## Crystals of space group Cmc2_1 that contain nitrogen: lattice parameter c, minimum direct gap and lattice parameter b

The table lists the lattice parameter c, minimum direct gap and lattice parameter b of 7 crystals of space group Cmc2_1 that contain nitrogen, all calculated with LDA in CP2K.

| crystal | c (Å) | minimum direct gap (eV) | b (Å) |
|---|---|---|---|
| Ga3AsN2 | 5.5647 | 1.4 | 5.90 |
| GaIn2N3 | 5.4947 | 0.4 | 5.89 |
| Ti2N2O | 5.3952 | 2.2 | 5.88 |
| Ge2N2O | 5.0533 | 3.4 | 5.70 |
| YAl2N3 | 5.0577 | 2.3 | 5.69 |
| NaSi2N3 | 4.8392 | 4.6 | 5.45 |
| Si2N2O | 4.8180 | 6.0 | 5.45 |

Crystals with a larger lattice parameter b tend to have a larger lattice parameter c as well. Not every pair fits, however. Compared with YAl2N3, Ge2N2O has the larger lattice parameter b, 5.70 Å against 5.69 Å, and still its lattice parameter c of 5.0533 Å is smaller than the 5.0577 Å of YAl2N3.